None of the values below were measured. The substitution energy, change in volume per atom and density of states near the Fermi level of these 6 scandium-doped crystals that contain molybdenum were calculated with PBEsol in VASP.

| crystal | crystal structure | defect | substitution energy (eV) | change in volume (%) | DOS within 0.4 eV of the Fermi level (states/eV per atom) |
|---|---|---|---|---|---|
| Ta3WMo3 | R3m | Sc-doped, −2.25% biaxial strain in the (0001) plane, cell of 28 atoms | 0.89 | 0.28 | 0.559 |
| ZrHfMo4 | F-43m | Sc-doped, cell of 24 atoms | 0.43 | -0.15 | 0.624 |
| ZrMo2 | cubic Laves | Sc-doped, cell of 24 atoms | 0.37 | -0.16 | 0.666 |
| TiAl6Mo | P4/mmm | Sc-doped, −1.2% biaxial strain in the (001) plane, cell of 32 atoms | 0.36 | 0.76 | 0.339 |
| TaCo6Mo | P4/mmm | Sc-doped, cell of 32 atoms | 0.34 | 0.23 | 1.001 |
| NbCo4Mo | F-43m | Sc-doped, cell of 24 atoms | -0.07 | 0.58 | 1.630 |

Sc-doped Ta3WMo3 tops the list for substitution energy with 0.89 eV, while Sc-doped NbCo4Mo comes last with -0.07 eV. As a rule, the density of states near the Fermi level falls as the substitution energy rises in this table. Not every pair fits. With a substitution energy of 0.43 eV, Sc-doped ZrHfMo4 is ahead of Sc-doped TiAl6Mo at 0.36 eV, but its density of states near the Fermi level of 0.624 states/eV per atom is higher than the 0.339 states/eV per atom of Sc-doped TiAl6Mo. Only neutral defects are considered, and the energies count atoms as exchanged with the pure elements.